The table below lists mean nearest-neighbour distance and elastic constant C44 for 7 crystals with the Heusler structure. All values were calculated with PET-MAD-S 1.6 in UPET.

```
crystal  mean nearest-neighbour distance (Å)  C44 (GPa)
LaZnHg2                                 3.12          3
Mg2AgSb                                 3.01          8
LiAg2Sn                                 2.86         46
ScAg2Au                                 2.86         66
TaWMo2                                  2.77         94
CuHgPt2                                 2.74         50
TaAlRu2                                 2.66        109
```

Crystals with a higher elastic constant C44 mostly have a smaller mean nearest-neighbour distance. It is a tendency, not a strict rule. Against this, ScAg2Au has a higher elastic constant C44 than CuHgPt2 (66 GPa against 50 GPa). Its mean nearest-neighbour distance, 2.86 Å, is larger than that of CuHgPt2, 2.74 Å. The largest mean nearest-neighbour distance belongs to LaZnHg2, with 3.12 Å. The smallest belongs to TaAlRu2, with 2.66 Å.